## Calculated maximum zone-centre phonon frequency without LO shift, minimum optical phonon frequency, volume per atom and Fermi velocity of crystals of two elements

This entry collects 8 crystals of two elements. For each one, the maximum zone-centre phonon frequency without LO shift, minimum optical phonon frequency, volume per atom and Fermi velocity were calculated with PBEsol, and the runs were done in VASP.

| crystal | structure | max. phonon at Γ, no LO shift (cm⁻¹) | min. optical phonon at Γ (cm⁻¹) | volume per atom (Å³) | mean Fermi velocity (×10⁵ m/s) |
|---|---|---|---|---|---|
| Co3Pd | Cu3Au type | 242.95 | 103.80 | 11.572 | 3.20 |
| MnBe3 | Cu3Au type | 593.95 | 478.39 | 8.388 | 3.21 |
| Co2Pd | CdI2 type | 297.93 | 98.96 | 11.991 | 3.83 |
| RbI3 | I4/mmm | 130.64 | −40.59 | 40.819 | 4.82 |
| RhTe2 | CdI2 type | 197.27 | 117.36 | 23.341 | 6.50 |
| Re2W | Fmmm | 193.60 | −35.47 | 15.009 | 6.71 |
| SnTe2 | CdI2 type | 146.85 | 104.93 | 30.146 | 9.37 |
| AlCu2 | I4/mmm | 297.55 | 196.56 | 12.262 | 10.45 |

The largest volume per atom in the table belongs to RbI3, at 40.819 Å³. At the other end, MnBe3 has the smallest volume per atom, at 8.388 Å³. Crystals with a higher maximum zone-centre phonon frequency without LO shift tend to have a smaller volume per atom, though the trend has exceptions. The trend does not hold for Co2Pd compared with Co3Pd. Although Co2Pd has the higher maximum zone-centre phonon frequency without LO shift, 297.93 cm⁻¹ against 242.95 cm⁻¹, its volume per atom of 11.991 Å³ is larger than the 11.572 Å³ of Co3Pd. The phonon frequencies below follow the usual convention, with imaginary values printed as negative numbers. Their presence means this form of the structure is not stable.